# Lattice parameter c, elastic constant C44 and longitudinal speed of sound of crystals of the WC type

Here are 7 crystals of the WC type, and for each one we've got the lattice parameter c, elastic constant C44 and longitudinal speed of sound, computed with CHGNet 0.3.0 using the chgnet package.

| crystal | c (Å) | C44 (GPa) | longitudinal speed of sound (km/s) |
|---|---|---|---|
| CdAg | 4.772 | 7.98 | 2.7 |
| CdPd | 4.421 | 15.76 | 3.5 |
| WP | 3.242 | 35.13 | 4.4 |
| WC | 2.864 | 33.27 | 4.5 |
| WN | 2.930 | 69.79 | 5.3 |
| TaN | 2.922 | 76.74 | 5.4 |
| NbN | 2.893 | 67.14 | 7.3 |

CdAg has the largest lattice parameter c here, 4.772 Å. At the other end is WC, with 2.864 Å. Crystals with a larger lattice parameter c mostly have a lower longitudinal speed of sound.

One exception is TaN against WC: TaN has the larger lattice parameter c (2.922 Å versus 2.864 Å), but its longitudinal speed of sound is higher, 5.4 km/s versus 4.5 km/s. If you split off the 3 crystals that contain nitrogen, their average lattice parameter c is 2.915 Å, compared with 3.825 Å for the others. With lattice parameter c at 2.864 Å and 2.893 Å, WC and NbN are practically twins there, but not in longitudinal speed of sound, where they have 4.5 km/s and 7.3 km/s.